**Calculated change in volume per atom, maximum gap near the Fermi level and distance to the site's neighbours for point defects in crystals that contain indium**

This table covers 8 point defects in crystals that contain indium and gives change in volume per atom, maximum gap near the Fermi level and distance to the site's neighbours for each. The values come from PBE calculations run in VASP.

| crystal | crystal structure | defect | change in volume (%) | max. gap near the Fermi level (eV) | mean distance to neighbours (Å) |
|---|---|---|---|---|---|
| InCuO2 | R-3m | Ti-doped, cell of 28 atoms | -1.4 | 0.400 | 2.03 |
| Ga5In2P7 | R3m | 20% Zn | -0.6 | 0.428 | 2.40 |
| AlInAsP | Pmm2 | 25% S | -0.2 | 0.307 | 2.58 |
| Sc2InN3 | C2/m | 8.33% C | 0.9 | 0.872 | 2.30 |
| Al2InAsP2 | Cm | 12.5% Se | 1.6 | 0.923 | 2.65 |
| Al3InAs4 | P-43m | Sn-doped, cell of 32 atoms | 1.8 | 0.649 | 2.67 |
| Sc2AlIn2N5 | Imm2 | 10% O | 2.3 | 0.593 | 2.38 |
| In2O3 | R-3c | Ce-doped, cell of 30 atoms | 2.6 | 1.177 | 2.33 |

In this table the change in volume per atom neither rises nor falls with the distance to the site's neighbours in any clear way. The largest distance to the site's neighbours belongs to Sn-doped Al3InAs4 (2.67 Å), and the smallest distance to the site's neighbours to Ti-doped InCuO2 (2.03 Å). In distance to the site's neighbours, Ga5In2P7 with 20% Zn and Sc2AlIn2N5 with 10% O are close, at 2.40 Å and 2.38 Å. In change in volume per atom they are far apart, at -0.6 % and 2.3 %. Split the table. The 3 crystals that contain arsenic average 2.63 Å in distance to the site's neighbours, the remaining ones 2.29 Å.